## Calculated degrees of spin polarisation near the Fermi level for crystals that contain silver

For 13 crystals that contain silver we calculated the degrees of spin polarisation near the Fermi level with PBE, using GPAW, and the results are collected in the table below. The mean atomic mass is not a result of the calculations but follows directly from the formula.

| crystal | structure | degree of spin polarisation (%) | mean atomic mass (u) |
|---|---|---|---|
| Al5CoAg2 | P-3m1 | 3.0 | 51.20 |
| BaYCuAgO5 | P4mm | 8.5 | 53.07 |
| AgIr | R-3m | 11.1 | 150.05 |
| AgRu | R-3m | 11.4 | 104.47 |
| Mn2GaAg4Si | R-3m | 14.1 | 79.90 |
| MnAl2Ag | P4/mmm | 14.7 | 54.19 |
| Mn2GaAg4Pb | R-3m | 21.1 | 102.28 |
| Co2Cu3AgSn2 | Amm2 | 33.5 | 81.72 |
| CrAgWS4 | P2/m | 41.5 | 67.42 |
| Ga2Co3Ag3 | Pmmm | 48.6 | 79.98 |
| CoCuAg | P2_1/m | 64.5 | 76.78 |
| CoCu3Ag | Imm2 | 64.7 | 71.49 |
| CoAgAu2 | Pmm2 | 67.0 | 140.19 |

- Of all the crystals listed, CoAgAu2 has the highest degree of spin polarisation near the Fermi level (67.0 %) and Al5CoAg2 the lowest (3.0 %).
- The mean atomic mass does not follow the degree of spin polarisation near the Fermi level in any evident way here.
- Averaged over the 6 crystals that contain cobalt, the degree of spin polarisation near the Fermi level is 46.9 %, whereas the remaining crystals average 17.5 %.

Some of these crystals exist only on paper, and calculations like these do not show which of them can be made.